### Tabulated ionisation energy and minimum direct gap of films that contain chlorine

For 13 films that contain chlorine, the ionisation energy and minimum direct gap were calculated with HSE06@PBE in GPAW. The results are given in the following table. The calculations were performed on structures that had been relaxed beforehand with PBEsol.

```
crystal	crystal structure	film	ionisation energy (eV)	minimum direct gap (eV)
AgBi2S3Cl(010)	P2_1/m	6.0 Å	6.090	1.917
Li4NCl(11-20)	R-3m	5.4 Å	3.791	2.410
Rb4HCl3(110)	P4/mmm	16.1 Å	4.641	4.047
PbCl2(010)	Pnma	4.5 Å	7.830	4.146
Na2HCl(11-20)	R-3m	3.7 Å	5.644	4.522
KTlCl2(10-10)	P-3m1	11.2 Å	6.766	4.593
Cs5RbCl6(10-10)	P-3m1	8.4 Å	6.378	4.729
Mg3H2Cl4(100)	I4/mmm	10.9 Å	8.310	5.386
RbCl(110)	CsCl type	8.2 Å	6.451	5.447
CsCl(001)	rock salt	6.9 Å	6.772	5.896
K2MgCl4(100)	I4/mmm	12.3 Å	7.223	6.090
Na3Li2Cl5(001)	–	14 Å, Li at the surface	8.159	6.383
CaCl2(111)	–	8 Å, Cl at the surface	8.306	6.974
```

A tendency is apparent: where the ionisation energy is higher, the minimum direct gap is usually larger as well. This does not hold for PbCl2(010) and RbCl(110). The ionisation energy is 7.830 eV for PbCl2(010) and 6.451 eV for RbCl(110), whereas the minimum direct gap is 4.146 eV for PbCl2(010) and 5.447 eV for RbCl(110), so that the minimum direct gap of PbCl2(010) is smaller.